The following table gives mean nearest-neighbour distance and lattice parameter c for 7 crystals of space group R-3 that contain oxygen. The values were obtained from r2SCAN+D4 calculations performed with the unnamed code. The values of mean atomic mass derive from the composition, not from the calculations.

```json
[
  {"crystal": "AlGaO3", "mean nearest-neighbour distance (Å)": 1.872, "mean atomic mass (u)": 28.94, "c (Å)": 13.20},
  {"crystal": "Ga2O3", "mean nearest-neighbour distance (Å)": 1.903, "mean atomic mass (u)": 37.49, "c (Å)": 13.78},
  {"crystal": "La2AlInO6", "mean nearest-neighbour distance (Å)": 2.030, "mean atomic mass (u)": 51.56, "c (Å)": 13.48},
  {"crystal": "LiBiO3", "mean nearest-neighbour distance (Å)": 2.083, "mean atomic mass (u)": 52.78, "c (Å)": 14.34},
  {"crystal": "AlBiO3", "mean nearest-neighbour distance (Å)": 1.930, "mean atomic mass (u)": 56.79, "c (Å)": 19.91},
  {"crystal": "LuGaO3", "mean nearest-neighbour distance (Å)": 1.994, "mean atomic mass (u)": 58.54, "c (Å)": 14.22},
  {"crystal": "AgBiO3", "mean nearest-neighbour distance (Å)": 2.157, "mean atomic mass (u)": 72.97, "c (Å)": 15.60}
]
```

Mean atomic mass and mean nearest-neighbour distance broadly go together in this set, with a higher mean atomic mass usually matched by a larger mean nearest-neighbour distance. The tendency does not hold for AlBiO3 and La2AlInO6. Although AlBiO3 has a higher mean atomic mass (56.79 u, against 51.56 u for La2AlInO6), its mean nearest-neighbour distance of 1.930 Å is smaller than the 2.030 Å of La2AlInO6.